**Calculated bulk modulus and volume per atom for crystals of space group Pmm2 that contain gallium**

For 11 crystals of space group Pmm2 that contain gallium, the bulk modulus and volume per atom were calculated with PET-OMat-S in UPET, and the results are collected below. The mean atomic mass needs no calculation of the crystal, since it follows from the formula alone.

```
crystal      mean atomic mass (u)  bulk modulus (GPa)  volume per atom (Å³)
Ga4SbAs3                    78.18                54.5                  25.3
AlGaSbN                     58.12                66.8                  19.0
Ta3Cr3Ga2                  104.79               173.9                  15.0
Ga2In2Bi3As                133.87                35.0                  34.2
AlGaIn2As4                  78.25                54.2                  26.5
Al2GaInAsP3                 50.79                70.6                  22.8
AlGaSbAs                    73.35                53.4                  26.8
GaNi6Bi                     78.86               157.0                  12.7
AlGa3SbAsP2                 61.85                62.5                  23.6
AlGaSbP                     62.36                59.0                  25.2
Ga2InBSb4                   94.01                49.5                  28.3
```

Crystals with a larger volume per atom tend to have a lower bulk modulus. Ta3Cr3Ga2 and GaNi6Bi provide a counterexample. The volume per atom of Ta3Cr3Ga2 is larger (15.0 Å³ against 12.7 Å³), but the bulk modulus of Ta3Cr3Ga2 is higher (173.9 GPa against 157.0 GPa).

The 6 crystals that contain arsenic have a mean bulk modulus of 55.0 GPa, against 101.2 GPa for the others. The highest bulk modulus belongs to Ta3Cr3Ga2 (173.9 GPa) and the lowest to Ga2In2Bi3As (35.0 GPa).